**On the effective electron mass and band gap of single layers that contain sulfur**

Calculations with GPAW at the LDA level furnish the effective electron mass and band gap of the 9 single layers that contain sulfur collected in the following table. The calculations start from structures that had been relaxed with rev-vdW-DF2.

```
crystal     electron mass (mₑ)  band gap (eV)
Pb4Te2SeS                3.157           0.42
Sn4Te2SeS                0.179           0.58
Mo2SeS3                  0.527           1.65
Sn2SbS2I3                0.311           1.08
MoS2                     0.465           1.73
Ge2Sn2Se3S               0.426           0.78
Ge4TeSeS2                0.212           1.11
As4Te3S3                 0.129           0.94
Sc2Ge2S5                 0.247           0.99
```

One looks in vain here for a systematic link between the band gap and the effective electron mass. Averaged over the 4 crystals that contain tellurium, the band gap is 0.76 eV, compared with 1.25 eV for the others. Of the crystals in the table, MoS2 has the largest band gap, at 1.73 eV, and Pb4Te2SeS the smallest, at 0.42 eV.